### Density, longitudinal speed of sound and Debye temperature of crystals of space group Pmmm: calculated values

The table lists the density, longitudinal speed of sound and Debye temperature of 13 crystals of space group Pmmm, as calculated with PBEsol in GPAW 26.7.0.

```
crystal	density (g/cm³)	longitudinal speed of sound (km/s)	elastic Debye temperature (K)
CsPbI2Cl	4.957	2.29	106.0
CsGeI2Cl	4.545	2.86	159.8
AlCu2Au	10.634	4.37	270.2
TiTaW2	15.404	4.61	282.2
TaNbW2	16.181	4.76	297.4
AlCuIr	9.900	4.99	332.8
TaW2Mo	16.726	5.22	366.7
TiVGe2	6.862	5.75	407.0
TaCoRhRu	13.660	5.96	460.5
ZrTiSi2	5.125	6.27	419.2
Ta3MoC4	13.220	6.92	604.8
ZrTa3C4	12.492	7.00	618.1
KNaTaNbO6	5.755	7.80	638.1
```

A tendency is seen for the longitudinal speed of sound to rise with the Debye temperature: a higher Debye temperature mostly goes with a higher longitudinal speed of sound. An exception is found in TaCoRhRu and ZrTiSi2: the Debye temperature of TaCoRhRu is higher (460.5 K against 419.2 K), yet its longitudinal speed of sound is lower (5.96 km/s against 6.27 km/s). For the 7 entries that contain tantalum, the mean Debye temperature comes to 466.8 K. The other entries give a mean of 282.5 K.